The 6 crystals of space group P-42m that contain oxygen in the following table were each treated with PBE in VASP, and the table shows the calculated lattice parameter a, band gap and effective electron mass.

| crystal | a (Å) | band gap (eV) | electron mass (mₑ) |
|---|---|---|---|
| ZrHf3O8 | 5.087 | 4.42 | 0.910 |
| Zr2HfSnO8 | 5.157 | 3.80 | 0.853 |
| ZrHf2SnO8 | 5.135 | 3.82 | 0.756 |
| NaLaTi4Pb2O12 | 5.540 | 1.75 | 0.679 |
| Ca2ZnCdO4 | 5.192 | 1.52 | 0.315 |
| CaZnCd2O4 | 5.020 | 0.88 | 0.220 |

As the band gap becomes larger, the effective electron mass mostly becomes larger too, with some exceptions. Compare ZrHf2SnO8 with Zr2HfSnO8: ZrHf2SnO8 has the larger band gap (3.82 eV against 3.80 eV) but the smaller effective electron mass (0.756 mₑ against 0.853 mₑ). Of the crystals in the table, 3 contain zirconium. Their mean band gap is 4.01 eV, whereas that of the rest is 1.38 eV. As is usual for PBE, the calculated band gaps are likely to be smaller than measured ones.